### Crystals that contain manganese: calculated density of states near the Fermi level and net spin moment per atom

For 10 crystals that contain manganese, the density of states near the Fermi level and net spin moment per atom were calculated with r2SCAN using VASP 6.6.1, and the values are given below. The structures used here had been relaxed beforehand with PBE. It should be kept in mind that the mean atomic mass is given by the formula alone.

| crystal | structure | DOS within 0.2 eV of the Fermi level (states/eV per atom) | mean atomic mass (u) | net moment per atom (μB) |
|---|---|---|---|---|
| Mn2Co2N | Cmmm | 0.659 | 48.3 | 1.65 |
| MnFeNiPt | Pmmm | 0.507 | 91.1 | 2.02 |
| MnFe2Co2 | Fmmm | 0.745 | 56.9 | 2.39 |
| MnCdTe2 | P-3m1 | 0.090 | 105.6 | 1.25 |
| Mn2Ni3Pd3N2 | P4mm | 0.590 | 63.3 | 1.03 |
| MnMoB2 | I4_1md | 0.384 | 43.1 | 0.63 |
| MnFe4Co2Ni3 | P4mm | 0.683 | 57.2 | 2.00 |
| MnSnSe3 | R3 | 0.424 | 82.1 | 0.77 |
| MnCu2SnS4 | I-42m | 0.030 | 53.6 | 0.62 |
| MnCu3 | P4/mmm | 0.333 | 61.4 | 0.99 |

Crystals with a higher density of states near the Fermi level tend to have a larger net spin moment per atom as well. This tendency is not followed by MnSnSe3 and MnCdTe2. Although MnSnSe3 has the higher density of states near the Fermi level (0.424 states/eV per atom, compared with 0.090 states/eV per atom for MnCdTe2), its net spin moment per atom of 0.77 μB is smaller than the 1.25 μB of MnCdTe2. A deviation of the same kind is observed for Mn2Co2N relative to MnFeNiPt. The density of states near the Fermi level of Mn2Co2N is higher, at 0.659 states/eV per atom against 0.507 states/eV per atom, but a smaller net spin moment per atom is obtained for it (1.65 μB against 2.02 μB). The largest net spin moment per atom in the table is found for MnFe2Co2 (2.39 μB), the smallest for MnCu2SnS4 (0.62 μB). Among the crystals, 3 contain iron. Their mean net spin moment per atom is 2.14 μB, against 0.99 μB for the remainder.